For 18 crystals that contain titanium, the table gives the mean nearest-neighbour distance, density and formation energy as calculated with PET-OMat-S in UPET 0.3.1.

```
crystal	structure	mean nearest-neighbour distance (Å)	density (g/cm³)	formation energy (eV/atom)
HfTi3	P6_3/mmc	2.928	7.17	0.0217
TiTa2	P-3m1	2.824	12.68	0.0417
TiTaW2	Cmm2	2.747	14.75	-0.0066
TiAl8Ag3	C222	2.703	4.41	0.0638
ZrTiSi3Ge	C2	2.629	5.12	-0.4901
Hf2TiNbSi4	Pmmm	2.628	7.65	-0.4298
TiCu3	Fm-3m	2.563	7.64	-0.0734
TiVMnRu	P4mm	2.553	7.96	-0.4419
TiNb2Co8Mo	P-4m2	2.484	8.96	-0.1487
HfTiPb2S6	Pmm2	2.453	5.41	-0.9502
Ti4Al2CN	P-3m1	2.285	4.13	-0.9665
Ti6NbCrC4	P-6m2	2.239	5.27	-0.5495
TiNb2C3	Immm	2.209	6.76	-0.6690
TiTa2C3	C2/m	2.192	11.29	-0.7701
HfTi2CrN4	P2/m	2.136	7.94	-1.4218
Ti5C2N3	I4/mmm	2.127	5.16	-1.4491
Ti2NiCN2	P3m1	1.994	5.29	-0.7818
TiSi5N8	I-4	1.762	3.47	-1.0554
```

A higher formation energy generally goes with a larger mean nearest-neighbour distance. An exception: TiNb2Co8Mo, with a higher formation energy than ZrTiSi3Ge (-0.1487 eV/atom against -0.4901 eV/atom), has a mean nearest-neighbour distance of 2.484 Å, which is smaller than the 2.629 Å of ZrTiSi3Ge.

In the table, TiAl8Ag3 has the highest formation energy, at 0.0638 eV/atom, and Ti5C2N3 has the lowest formation energy, at -1.4491 eV/atom. Of the crystals in the table, 5 contain nitrogen. Their mean formation energy is -1.1349 eV/atom, against -0.3386 eV/atom for the remaining ones.